Calculations with PBEsol in GPAW 26.7.0 gave work function, density of states near the Fermi level and mean nearest-neighbour distance for 11 sheets that contain titanium, as tabulated below.

```
crystal     work function (eV)  DOS within 0.2 eV of the Fermi level (states/eV per atom)  mean nearest-neighbour distance (Å)
Ti2SeS3                  5.610                                                       0.19                               2.4178
Ti3Se4S2                 5.414                                                       0.27                               2.4539
TiReS4                   5.840                                                       0.32                               2.3731
ZrTiSnTe6                5.072                                                       0.43                               2.8115
TiTeSe                   5.224                                                       0.45                               2.6137
TiSnTe4                  5.085                                                       0.47                               2.7757
TiWSe4                   5.519                                                       0.51                               2.5253
TiMoTe2Se2               4.698                                                       0.56                               2.5777
TiVSe2S2                 5.316                                                       0.57                               2.3998
HfTiMoS6                 5.698                                                       0.57                               2.4301
TiWTe4                   4.937                                                       0.74                               2.7214
```

ZrTiSnTe6 has the largest mean nearest-neighbour distance, 2.8115 Å, and TiReS4 the smallest, 2.3731 Å. Crystals with a larger work function mostly have a smaller mean nearest-neighbour distance. An exception: TiSnTe4 has a work function of 5.085 eV against 4.698 eV for TiMoTe2Se2, so the larger value, but a mean nearest-neighbour distance of 2.7757 Å against 2.5777 Å, which is larger.